Calculated Young's modulus and electronic permittivity for crystals of three elements

This table covers 9 crystals of three elements. It shows Young's modulus and electronic permittivity. Each value is a PBEsol result from Quantum ESPRESSO.

```json
[
  {"crystal": "K2AlF5 (P4/mmm)", "Young's modulus (GPa)": 39.72, "electronic relative permittivity": 1.869},
  {"crystal": "Na3LiCl4 (Pm-3m)", "Young's modulus (GPa)": 41.31, "electronic relative permittivity": 2.658},
  {"crystal": "Na3LiH4 (Pm-3m)", "Young's modulus (GPa)": 53.44, "electronic relative permittivity": 3.422},
  {"crystal": "Mg2ZnO3 (I4/mmm)", "Young's modulus (GPa)": 259.68, "electronic relative permittivity": 3.897},
  {"crystal": "Zn3BeS4 (P3m1)", "Young's modulus (GPa)": 98.08, "electronic relative permittivity": 5.846},
  {"crystal": "ScAlN2 (P3m1)", "Young's modulus (GPa)": 165.98, "electronic relative permittivity": 5.923},
  {"crystal": "Al4InN5 (R-3m)", "Young's modulus (GPa)": 427.87, "electronic relative permittivity": 6.027},
  {"crystal": "B4PN3 (P-43m)", "Young's modulus (GPa)": 611.48, "electronic relative permittivity": 6.170},
  {"crystal": "ZnBeTe2 (P3m1)", "Young's modulus (GPa)": 76.31, "electronic relative permittivity": 8.148}
]
```

Compare the two ends. ZnBeTe2 shows the highest electronic permittivity, 8.148. K2AlF5 shows the lowest electronic permittivity, 1.869. There is a tendency here. Crystals with a higher electronic permittivity mostly show a higher Young's modulus too. One exception is ZnBeTe2 compared with Mg2ZnO3. The electronic permittivity of ZnBeTe2 is higher (8.148 against 3.897). Its Young's modulus, 76.31 GPa, is still lower than the 259.68 GPa of Mg2ZnO3. The 3 crystals that contain nitrogen have a mean electronic permittivity of 6.040. The others average 4.307.